Computed band gaps of selected crystals that contain mercury

This table collects calculated band gaps for 6 crystals that contain mercury, obtained with AM05 in ABINIT 10.8.3. The crystal structures had been relaxed with PBE before these calculations. The mean atomic mass in the table is not a calculated result but follows directly from the formula.

| crystal | structure | band gap (eV) | mean atomic mass (u) |
|---|---|---|---|
| Hg2TeS | P3m1 | 0.00 | 140 |
| ZnHg2Te2S | P3m1 | 0.00 | 126 |
| Cs2HgPbF6 | P4/mmm | 0.54 | 79 |
| CsHgF3 | cubic perovskite | 0.58 | 78 |
| Mg3HgO4 | Cmmm | 0.64 | 42 |
| MgHgS2 | P3m1 | 0.74 | 72 |

The band gap and the mean atomic mass tend to move in opposite directions: a larger band gap usually goes with a lower mean atomic mass. MgHgS2 goes against this tendency: its band gap is larger than that of Mg3HgO4 (0.74 eV against 0.64 eV), yet its mean atomic mass is higher (72 u against 42 u). Taking the 3 crystals that contain sulfur separately, their mean band gap is 0.25 eV, compared with 0.59 eV for the remaining crystals.